Crystals that contain niobium: Debye temperature, longitudinal speed of sound and maximum zone-centre phonon frequency without LO shift

For 13 crystals that contain niobium, we calculated the Debye temperature, longitudinal speed of sound and maximum zone-centre phonon frequency without LO shift. The calculations used MACE-MPA-0 and were carried out in MACE.

| crystal | elastic Debye temperature (K) | longitudinal speed of sound (km/s) | max. phonon at Γ, no LO shift (cm⁻¹) |
|---|---|---|---|
| Li2NbSbO6 (R-3) | 640 | 7.201 | 802 |
| YNbGe2O8 (I-4) | 525 | 6.972 | 732 |
| NbAlCO (P3m1) | 353 | 6.349 | 716 |
| Nb3Si4Ge2C5 (Cm) | 500 | 6.250 | 687 |
| Nb3Mo3C4 (P4mm) | 574 | 7.775 | 673 |
| Hf2TiNbO8 (P2) | 344 | 5.578 | 645 |
| TaNbCN (P-6) | 400 | 5.963 | 552 |
| NbMoSiC (P3m1) | 430 | 6.417 | 445 |
| NbWMoSi6 (Imm2) | 652 | 7.938 | 395 |
| TiNbMo2 (P2/m) | 361 | 5.929 | 259 |
| NbMo7 (Im-3m) | 436 | 6.667 | 252 |
| Nb2NiIrSi2 (R-3m) | 293 | 4.769 | 243 |
| Nb15Sn (Pm-3m) | 218 | 4.895 | 212 |

NbWMoSi6 has the highest longitudinal speed of sound in the table. The lowest belongs to Nb2NiIrSi2. Look down the table, and a pattern appears. A higher longitudinal speed of sound generally goes with a higher Debye temperature. NbAlCO and TaNbCN go against this tendency. NbAlCO has the higher longitudinal speed of sound, 6.349 km/s against 5.963 km/s. Yet its Debye temperature is lower, 353 K against 400 K. Crystals that contain molybdenum number 5 here. They have a mean longitudinal speed of sound of 6.945 km/s, while the others have one of 5.997 km/s.